For 9 crystals of space group P4/mmm that contain iodine I calculated the formation energy, band gap and lattice parameter a with PBE+D3(BJ) in CP2K 2026.2. The results are in the table that follows. I derived the mean atomic mass from each formula. It is not an output of the calculations. As usual with PBE+D3(BJ), these band gaps are probably smaller than measured ones.

| crystal | formation energy (eV/atom) | band gap (eV) | a (Å) | mean atomic mass (u) |
|---|---|---|---|---|
| NaLaBiI | -1.192 | 0.00 | 4.59 | 124.4 |
| RbGeIBr2 | -1.232 | 0.23 | 5.47 | 89.0 |
| CsRbI2 | -1.792 | 3.52 | 6.36 | 118.0 |
| RbSnIBr2 | -1.308 | 0.15 | 5.78 | 98.2 |
| RbNaSn2I6 | -1.029 | 0.29 | 6.26 | 110.7 |
| RbPbIBr2 | -1.357 | 1.21 | 5.89 | 115.9 |
| NaLuBiI | -1.004 | 0.00 | 4.35 | 133.5 |
| RbSrIBr2 | -2.054 | 3.74 | 5.90 | 92.0 |
| Cs6IBrO2 | -1.360 | 0.19 | 5.87 | 103.6 |

No crystal in the table exceeds CsRbI2 in lattice parameter a (6.36 Å), and none falls below NaLuBiI (4.35 Å). I see a tendency for the lattice parameter a to follow the band gap: where the band gap is larger, the lattice parameter a is mostly larger too. Not every crystal fits. Compared with RbSnIBr2, RbGeIBr2 has a larger band gap (0.23 eV versus 0.15 eV) but a smaller lattice parameter a (5.47 Å versus 5.78 Å). Along the series RbGeIBr2 5.47 Å, RbSnIBr2 5.78 Å, RbPbIBr2 5.89 Å, only one element changes, moving down its group, and the lattice parameter a rises at every step.